For 11 point defects in crystals that contain palladium we have calculated the distance to the site's neighbours, density of states near the Fermi level and change in volume per atom with r2SCAN, using VASP, and the results are collected in the following table.

| crystal | crystal structure | defect | mean distance to neighbours (Å) | DOS within 0.4 eV of the Fermi level (states/eV per atom) | change in volume (%) |
|---|---|---|---|---|---|
| Pd2Si | P-62m | Sb-doped, cell of 27 atoms | 2.73 | 0.182 | 2.6 |
| Pd3PtSi2Ge2 | Pm | 25% Sn | 2.74 | 0.261 | 2.9 |
| PdIrSi2 | Pmn2_1 | 25% Zn | 2.65 | 0.271 | 0.3 |
| FePdSi4 | R-3m | Ni-doped, cell of 24 atoms | 2.34 | 0.415 | -3.3 |
| MnPd | CsCl type | Ag-doped, cell of 32 atoms | 2.74 | 0.483 | 0.7 |
| Y3Pd4 | R-3 | Ag-doped, cell of 28 atoms | 3.01 | 0.526 | 0.6 |
| PdTe | NiAs type | 12.5% Bi | 3.12 | 0.538 | 8.0 |
| PdSe2 | Pa-3 | S-doped, cell of 24 atoms | 2.49 | 0.551 | -0.8 |
| Fe6CoNi2Pd | P4mm | 8.33% Ga | 2.70 | 0.639 | 0.6 |
| Ti2Pd3 | Cmcm | 16.7% Ag | 2.87 | 0.769 | 1.9 |
| Pd | fcc | 3.7% Re | 2.71 | 1.481 | -0.4 |

The distance to the site's neighbours is largest for PdTe with 12.5% Bi, where it reaches 3.12 Å, and smallest for Ni-doped FePdSi4, where it comes to 2.34 Å. We can see a general tendency here: where the change in volume per atom is larger, the distance to the site's neighbours is mostly larger as well. Looking closely, Sb-doped Pd2Si and Ag-doped Y3Pd4 do not fit the pattern. The change in volume per atom is 2.6 % for Sb-doped Pd2Si and 0.6 % for Ag-doped Y3Pd4, while the distance to the site's neighbours is 2.73 Å for Sb-doped Pd2Si and 3.01 Å for Ag-doped Y3Pd4, so the distance to the site's neighbours of Sb-doped Pd2Si is smaller. Among the crystals, 4 contain silicon. Their distance to the site's neighbours averages 2.62 Å, and that of the others averages 2.81 Å.